### Calculated lattice parameter b, lattice parameter c, density and formation energy of crystals of space group Imma that contain zinc

Using PBEsol in Quantum ESPRESSO, we obtained the lattice parameter b, lattice parameter c, density and formation energy of 6 crystals of space group Imma that contain zinc. The table shows them.

```
crystal	b (Å)	c (Å)	density (g/cm³)	formation energy (eV/atom)
ZnAlGaO4	5.847	8.2384	5.401	-2.28
ZnAlInO4	6.110	8.5738	5.822	-2.09
MgZnGeO4	5.903	8.2982	5.250	-1.97
MgZnSiS4	7.150	10.2620	3.153	-0.78
MgZnGeS4	7.290	10.2094	3.569	-0.65
LaZn2	7.523	7.2828	7.100	-0.35
```

A trend links the two properties. When the lattice parameter c is larger, the density is usually lower. ZnAlInO4 and ZnAlGaO4 go against this trend. The lattice parameter c of ZnAlInO4 is larger (8.5738 Å against 8.2384 Å). Yet its density is higher: 5.822 g/cm³ against 5.401 g/cm³. The mean lattice parameter c is 9.5899 Å among the 3 crystals that contain magnesium and 8.0317 Å among the remaining ones.